Films with (11-20) faces and their surface energy and mean nearest-neighbour distance

This table collects surface energy and mean nearest-neighbour distance for 17 films with (11-20) faces, each calculated with PET-OMat-S in UPET 0.3.1.

<table>
<tr><th>crystal</th><th>crystal structure</th><th>film</th><th>surface energy (J/m²)</th><th>mean nearest-neighbour distance (Å)</th></tr>
<tr><td>PtTeS(11-20)</td><td>P3m1</td><td>7.7 Å</td><td>0.824</td><td>2.4559</td></tr>
<tr><td>Al3As2P(11-20)</td><td>P3m1</td><td>7.9 Å</td><td>0.741</td><td>2.4011</td></tr>
<tr><td>Al2InSb3(11-20)</td><td>P3m1</td><td>6.7 Å</td><td>0.462</td><td>2.7164</td></tr>
<tr><td>NaSbSeS(11-20)</td><td>R3m</td><td>6.1 Å</td><td>0.389</td><td>2.5916</td></tr>
<tr><td>AlSb(11-20)</td><td>wurtzite</td><td>13.0 Å</td><td>0.483</td><td>2.6776</td></tr>
<tr><td>Hf(11-20)</td><td>hcp</td><td>9.6 Å</td><td>1.837</td><td>3.0539</td></tr>
<tr><td>Ge3C(11-20)</td><td>P-6m2</td><td>5.4 Å</td><td>0.227</td><td>2.1141</td></tr>
<tr><td>AlGaBAs3(11-20)</td><td>P3m1</td><td>9.6 Å</td><td>0.437</td><td>2.2647</td></tr>
<tr><td>Ti2AlN(11-20)</td><td>P6_3/mmc</td><td>7.5 Å</td><td>2.198</td><td>2.2095</td></tr>
<tr><td>MgZnO2(11-20)</td><td>R3m</td><td>9.7 Å</td><td>1.119</td><td>1.9458</td></tr>
<tr><td>BP(11-20)</td><td>wurtzite</td><td>8.0 Å</td><td>1.700</td><td>1.9183</td></tr>
<tr><td>NbVN2(11-20)</td><td>P-6m2</td><td>7.2 Å</td><td>2.144</td><td>2.0233</td></tr>
<tr><td>ZnCuS2(11-20)</td><td>P3m1</td><td>7.3 Å</td><td>0.407</td><td>2.2353</td></tr>
<tr><td>AlGaIn2N4(11-20)</td><td>P3m1</td><td>8.4 Å</td><td>1.270</td><td>1.9541</td></tr>
<tr><td>KGdO2(11-20)</td><td>R-3m</td><td>7.0 Å</td><td>0.873</td><td>2.3220</td></tr>
<tr><td>Sc2Ni2SnTe(11-20)</td><td>R3m</td><td>6.4 Å</td><td>1.228</td><td>2.5659</td></tr>
<tr><td>NiCu(11-20)</td><td>R-3m</td><td>6.2 Å</td><td>2.134</td><td>2.4180</td></tr>
</table>

Surface energy does not follow mean nearest-neighbour distance in any clear way here. The highest surface energy in the table belongs to Ti2AlN(11-20), at 2.198 J/m², and the lowest to Ge3C(11-20), at 0.227 J/m².